The table below lists the volume per atom and density of states near the Fermi level of 18 crystals of three elements, all of which were calculated with LDA in GPAW.

| crystal | volume per atom (Å³) | DOS within 0.2 eV of the Fermi level (states/eV per atom) |
|---|---|---|
| ZrNbB4 (P6/mmm) | 9.33 | 0.224 |
| ZrTiN2 (R-3m) | 10.30 | 0.377 |
| TaAlCo6 (P4/mmm) | 10.87 | 1.271 |
| HfTa2C3 (Immm) | 11.08 | 0.272 |
| Zr2TiC3 (P-3m1) | 11.53 | 0.151 |
| TiTaSi4 (F222) | 13.83 | 0.250 |
| Co2NiSn2 (P3m1) | 14.46 | 0.919 |
| ZrZnIr2 (Heusler) | 14.99 | 0.119 |
| Hf2AsC (R-3m) | 15.17 | 0.358 |
| TaNb2P3 (P-6m2) | 15.28 | 0.218 |
| TiTaMo2 (Pmmm) | 15.47 | 1.098 |
| TiPd2Sn (Heusler) | 15.79 | 0.617 |
| ZrTiGe2 (Amm2) | 16.64 | 0.421 |
| SrRh2P2 (I4/mmm) | 17.52 | 0.573 |
| In3NiPd (P3m1) | 17.82 | 0.302 |
| ReSnS4 (P-6m2) | 18.87 | 0.368 |
| YAu2Sn (Heusler) | 20.22 | 0.307 |
| NbTeF2 (P4/mmm) | 21.12 | 0.527 |

The volume per atom and the density of states near the Fermi level do not appear to be connected in any clear way for these crystals. Although the volume per atom of Hf2AsC (15.17 Å³) is very close to that of TiTaMo2 (15.47 Å³), the two differ clearly in density of states near the Fermi level, with 0.358 states/eV per atom against 1.098 states/eV per atom.

The volume per atom ranges from 9.33 Å³ for ZrNbB4 up to 21.12 Å³ for NbTeF2. On average, the volume per atom is 12.56 Å³ among the 5 crystals that contain zirconium, compared with 15.96 Å³ among the rest of the table.